A look at elastic constant C44 and minimum optical phonon frequency in crystals of space group P-6m2

Calculations with PET-OMat-S, run in UPET, supplied the elastic constant C44 and minimum optical phonon frequency of the 15 crystals of space group P-6m2 collected in the table below.

| crystal | C44 (GPa) | min. optical phonon at Γ (cm⁻¹) |
|---|---|---|
| TiMo3N4 | 212.7 | 117.35 |
| CoCuSn2 | 53.5 | 72.39 |
| Al2Ni7Ge2 | 40.4 | 28.14 |
| Al5Co3Rh2 | 15.6 | 31.38 |
| Cr4MoN5 | 119.0 | 90.74 |
| TaNb4C2N3 | 145.3 | 83.56 |
| Mn2In2N3Cl3 | 14.2 | 31.99 |
| Mn3Fe3Si2 | 49.8 | 127.80 |
| Zr3Hf2Pb | 39.6 | 34.62 |
| Cr2BiSb | 65.6 | 104.18 |
| K3In3Bi2 | 3.9 | -34.59 |
| Na6SeC | 5.4 | 41.55 |
| Ta2Nb3N5 | 196.7 | 84.50 |
| Al6CuRh | 23.1 | -144.00 |
| AgAu4Pd | 4.9 | -53.70 |

As a rule, crystals with a higher minimum optical phonon frequency here also have a higher elastic constant C44, though the pattern is not without exceptions. The trend does not always hold. Mn3Fe3Si2 has a higher minimum optical phonon frequency than TaNb4C2N3 (127.80 cm⁻¹ against 83.56 cm⁻¹), yet its elastic constant C44 is lower: 49.8 GPa compared with 145.3 GPa. Averaged over the 3 crystals that contain aluminium, the minimum optical phonon frequency comes to -28.16 cm⁻¹. The remaining crystals average 58.37 cm⁻¹. The highest minimum optical phonon frequency in the table belongs to Mn3Fe3Si2, at 127.80 cm⁻¹, while Al6CuRh sits at the other end with -144.00 cm⁻¹.

Wherever the phonon frequencies in the table drop below zero, the negative value marks an imaginary frequency, so the structure in this form is not a stable one.